The table lists the band gaps of 12 crystals that contain tin, calculated with r2SCAN+D3(BJ) in the unnamed code. The geometries come from an earlier relaxation with r2SCAN. Mean atomic mass comes from the formula, not from the calculations.

\begin{tabular}{lrrr}
\hline
crystal & structure & mean atomic mass (u) & band gap (eV) \\
\hline
SiGeSnN4 & P2\_1/m & 39.35 & 2.25 \\
SiSn6C5 & Cm & 66.70 & 0.00 \\
Cd2Sn2AsP3 & C2 & 78.76 & 0.56 \\
SnO2 & rutile & 50.24 & 1.78 \\
Cd2Sn2AsP3 & Cm & 78.76 & 0.00 \\
Cs4Sn4BrCl11 & Pm & 73.82 & 3.37 \\
CaCuAuSn2 & P1 & 107.60 & 0.00 \\
Mg2GeSnO6 & R3 & 33.59 & 4.02 \\
Al2Ga2SnO8 & C2/m & 33.85 & 3.72 \\
Ge3SnO8 & Immm & 38.72 & 2.09 \\
CaCuAuSn2 & P2/c & 107.60 & 0.00 \\
Si3SnO8 & C2 & 27.58 & 4.27 \\
\hline
\end{tabular}

The band gap mostly falls as the mean atomic mass rises: a higher mean atomic mass tends to come with a smaller band gap. The trend fails for Cd2Sn2AsP3 (C2) against SiSn6C5. With the higher mean atomic mass (78.76 u against 66.70 u), Cd2Sn2AsP3 (C2) has the larger band gap (0.56 eV against 0.00 eV). Mean band gap: 3.18 eV for the 5 crystals that contain oxygen, 0.88 eV for the rest.